Calculated values, PET-OMat-S in UPET: density, elastic constant C11, elastic constant C13 and mean nearest-neighbour distance for 11 crystals of space group P-6m2, one row per crystal.

| crystal | density (g/cm³) | C11 (GPa) | C13 (GPa) | mean nearest-neighbour distance (Å) |
|---|---|---|---|---|
| MgCd3 | 6.738 | 46.2 | 36.13 | 3.08 |
| GaCu6Sn | 8.741 | 155.0 | 85.89 | 2.61 |
| InNi4 | 8.849 | 165.3 | 125.12 | 2.52 |
| Al2NiCu | 5.621 | 180.1 | 78.76 | 2.50 |
| Mn2SiSn | 6.658 | 248.4 | 72.10 | 2.50 |
| Zr4ZnAlC2 | 5.773 | 226.0 | 54.14 | 2.48 |
| NaLaNi4Si2 | 5.398 | 176.1 | 26.27 | 2.48 |
| TiNbInC | 7.109 | 247.7 | 75.20 | 2.38 |
| Ni7Si4 | 6.876 | 309.1 | 111.21 | 2.31 |
| W5MoN6 | 14.718 | 609.3 | 258.70 | 2.19 |
| TaWB4 | 11.855 | 542.2 | 194.65 | 1.95 |

Where the elastic constant C11 is higher, the mean nearest-neighbour distance is usually smaller. The rule is not strict. Mn2SiSn and Zr4ZnAlC2 do not fit the trend: elastic constant C11 248.4 GPa against 226.0 GPa, yet mean nearest-neighbour distance 2.50 Å against 2.48 Å, so the mean nearest-neighbour distance of Mn2SiSn is larger. Of all rows, W5MoN6 shows the highest elastic constant C11, at 609.3 GPa. The lowest elastic constant C11 belongs to MgCd3, at 46.2 GPa.